# Table of band gap and maximum atomic spin moment for single layers

Using VASP at the r2SCAN+rVV10 level, the band gap and maximum atomic spin moment were obtained for 7 single layers. They are listed below. The geometries used here come from relaxations with PBE+D3(BJ).

| crystal | band gap (eV) | max. spin moment of an atom (μB) |
|---|---|---|
| MnC2O6 | 2.045 | 3.03 |
| MnBi2Te4 | 1.014 | 4.34 |
| NiICl | 0.897 | 1.46 |
| NiPS3 | 0.773 | 1.38 |
| Ti2Br3Cl3 | 0.508 | 0.88 |
| VSnSeS3 | 0.000 | 1.23 |
| VPBr | 0.000 | 0.50 |

The extremes of maximum atomic spin moment are MnBi2Te4 with 4.34 μB and VPBr with 0.50 μB. The band gap and the maximum atomic spin moment tend to rise together. MnC2O6 and MnBi2Te4 go against this: MnC2O6 has the larger band gap (2.045 eV against 1.014 eV), yet its maximum atomic spin moment is smaller (3.03 μB against 4.34 μB).